## A table of volume per atom, extinction coefficient at 589 nm, density and reflectance at 589 nm for crystals that contain titanium

In this example we consider 7 crystals that contain titanium. For each of them the volume per atom, extinction coefficient at 589 nm, density and reflectance at 589 nm were calculated at the mBEEF level using VASP, and the results are collected in the following table.

```
crystal    structure  volume per atom (Å³)  extinction coefficient at 589 nm  density (g/cm³)  reflectance at 589 nm (%)
Ti5Si3      P6_3/mcm                 15.21                               3.5              4.4                       57.1
Zr2HfTiN2       Amm2                 14.77                               2.6              8.2                       47.6
Zr2TiNbN2       Amm2                 14.32                               2.9              6.8                       50.6
Zr2TiTaN2       Amm2                 14.25                               2.8              8.5                       50.2
PbTiO3          P4mm                 13.99                               0.0              7.2                       18.2
Zr2TiMoN2       Amm2                 13.90                               3.1              7.1                       52.9
BaTiO3          P4mm                 13.10                               0.0              5.9                       17.9
```

The table suggests a connection between extinction coefficient at 589 nm and reflectance at 589 nm. Crystals with a higher extinction coefficient at 589 nm usually show a higher reflectance at 589 nm as well.